### Computed net spin moments per atom of crystals of space group R3m that contain cobalt

We compute the net spin moments per atom of 10 crystals of space group R3m that contain cobalt with LDA, using SIESTA, and collect the results in the table. Before these calculations, we relax the crystal structures with PBEsol. The mean atomic mass does not come from the calculations but follows from the formula.

\begin{tabular}{lrr}
\hline
crystal & net moment per atom (μB) & mean atomic mass (u) \\
\hline
CoNi2Cu2 & 0.422 & 60.7 \\
TiNbCo8W2 & 0.015 & 81.7 \\
TiNbAl2Co8 & 0.317 & 55.5 \\
Co3PtRh & 1.088 & 95.0 \\
Li4In2CoCu & 0.000 & 47.5 \\
Fe2Co2Ni & 1.644 & 57.6 \\
TiTa2NbCo8 & 0.004 & 81.2 \\
Al3CoCu3 & 0.060 & 47.2 \\
CoRu3Mo3 & 0.080 & 92.9 \\
Co2NiRu2 & 0.662 & 75.7 \\
\hline
\end{tabular}

We find no clear link between the net spin moment per atom and the mean atomic mass in this set. The net spin moment per atom reaches its maximum for Fe2Co2Ni (1.644 μB) and its minimum for Li4In2CoCu (0.000 μB).